Worked example: density of states near the Fermi level, net spin moment per atom, surface energy and work function of films with (110) faces

The table below lists the density of states near the Fermi level, net spin moment per atom, surface energy and work function of 12 films with (110) faces. All values were calculated with PBE in GPAW.

```json
[
  {"crystal": "Co2RhRu(110)", "crystal structure": "P4/mmm", "film": "7.4 Å", "DOS within 0.2 eV of the Fermi level (states/eV per atom)": 1.69, "net moment per atom (μB)": 0.8, "surface energy (J/m²)": 2.531, "work function (eV)": 4.828},
  {"crystal": "FeNi(110)", "crystal structure": "P4/nmm", "film": "5.3 Å", "DOS within 0.2 eV of the Fermi level (states/eV per atom)": 1.17, "net moment per atom (μB)": 1.8, "surface energy (J/m²)": 2.324, "work function (eV)": 4.606},
  {"crystal": "FeNiPtMo(110)", "crystal structure": "P4mm", "film": "3.8 Å", "DOS within 0.2 eV of the Fermi level (states/eV per atom)": 0.96, "net moment per atom (μB)": 1.0, "surface energy (J/m²)": 2.197, "work function (eV)": 4.693},
  {"crystal": "VFeCoSi(110)", "crystal structure": "F-43m", "film": "4.0 Å", "DOS within 0.2 eV of the Fermi level (states/eV per atom)": 0.99, "net moment per atom (μB)": 0.1, "surface energy (J/m²)": 2.130, "work function (eV)": 4.576},
  {"crystal": "FeRh(110)", "crystal structure": "CsCl type", "film": "12.8 Å", "DOS within 0.2 eV of the Fermi level (states/eV per atom)": 0.90, "net moment per atom (μB)": 2.1, "surface energy (J/m²)": 1.874, "work function (eV)": 4.756},
  {"crystal": "FePd(110)", "crystal structure": "P4/mmm", "film": "11.5 Å", "DOS within 0.2 eV of the Fermi level (states/eV per atom)": 0.88, "net moment per atom (μB)": 1.7, "surface energy (J/m²)": 1.809, "work function (eV)": 4.535},
  {"crystal": "Mn2ZnAl(110)", "crystal structure": "P4/mmm", "film": "5.8 Å", "DOS within 0.2 eV of the Fermi level (states/eV per atom)": 0.73, "net moment per atom (μB)": 1.5, "surface energy (J/m²)": 1.754, "work function (eV)": 4.289},
  {"crystal": "MnNi2Si(110)", "crystal structure": "Heusler", "film": "6.0 Å", "DOS within 0.2 eV of the Fermi level (states/eV per atom)": 0.55, "net moment per atom (μB)": 1.0, "surface energy (J/m²)": 1.496, "work function (eV)": 4.644},
  {"crystal": "Fe2CoAg(110)", "crystal structure": "Pmmm", "film": "4.3 Å", "DOS within 0.2 eV of the Fermi level (states/eV per atom)": 1.07, "net moment per atom (μB)": 1.9, "surface energy (J/m²)": 1.494, "work function (eV)": 4.492},
  {"crystal": "MnZnPd2(110)", "crystal structure": "Pmmm", "film": "6.7 Å", "DOS within 0.2 eV of the Fermi level (states/eV per atom)": 0.42, "net moment per atom (μB)": 1.1, "surface energy (J/m²)": 1.235, "work function (eV)": 4.617},
  {"crystal": "CoNiSi2(110)", "crystal structure": "Pmm2", "film": "8.7 Å", "DOS within 0.2 eV of the Fermi level (states/eV per atom)": 0.58, "net moment per atom (μB)": 0.0, "surface energy (J/m²)": 1.232, "work function (eV)": 4.893},
  {"crystal": "Ti2CrN3(110)", "crystal structure": "I4/mmm", "film": "8.4 Å", "DOS within 0.2 eV of the Fermi level (states/eV per atom)": 0.27, "net moment per atom (μB)": 0.4, "surface energy (J/m²)": 1.078, "work function (eV)": 3.396}
]
```

Of all crystals in the table, Co2RhRu(110) has the highest surface energy, 2.531 J/m², while Ti2CrN3(110) has the lowest surface energy, 1.078 J/m². As a rule, crystals with a higher density of states near the Fermi level are seen to have a higher surface energy as well, although there are exceptions. Not all crystals follow the trend, as Fe2CoAg(110) and FeRh(110) show. The density of states near the Fermi level is higher for Fe2CoAg(110) (1.07 states/eV per atom versus 0.90 states/eV per atom), but the surface energy of Fe2CoAg(110), 1.494 J/m², is lower than that of FeRh(110), 1.874 J/m². The table can be split into the 6 crystals that contain iron and the rest. The mean surface energy is 1.971 J/m² for the first group and 1.554 J/m² for the second.